Calculated with MACE-MPA-0 in MACE, the density, elastic constant C44 and transverse speed of sound of 9 crystals of space group F-43m are summarized in the following table.

| crystal | density (g/cm³) | C44 (GPa) | transverse speed of sound (km/s) |
|---|---|---|---|
| Mg4TiSiO8 | 3.5 | 98.9 | 5.108 |
| KBaHfNbO6 | 6.4 | 88.1 | 3.919 |
| MnAlFeNi | 6.9 | 139.7 | 3.367 |
| Al4FeHgS8 | 3.9 | 50.2 | 2.928 |
| BaHfAl4 | 5.7 | 36.9 | 2.537 |
| ZnCuRh4O8 | 6.9 | 53.4 | 2.432 |
| ScTaZnRe | 12.1 | 82.3 | 2.329 |
| SiPb6O8 | 7.4 | 21.5 | 1.519 |
| Nb2AlCo | 7.3 | 6.3 | 1.272 |

There is a clear tendency for the density to be lower in crystals whose transverse speed of sound is higher. Exceptions do occur. KBaHfNbO6 has a higher transverse speed of sound than Al4FeHgS8 (3.919 km/s against 2.928 km/s), yet its density is higher (6.4 g/cm³ against 3.9 g/cm³).

Whether each of these crystals can actually be made is not established by such calculations. Some are known only on paper.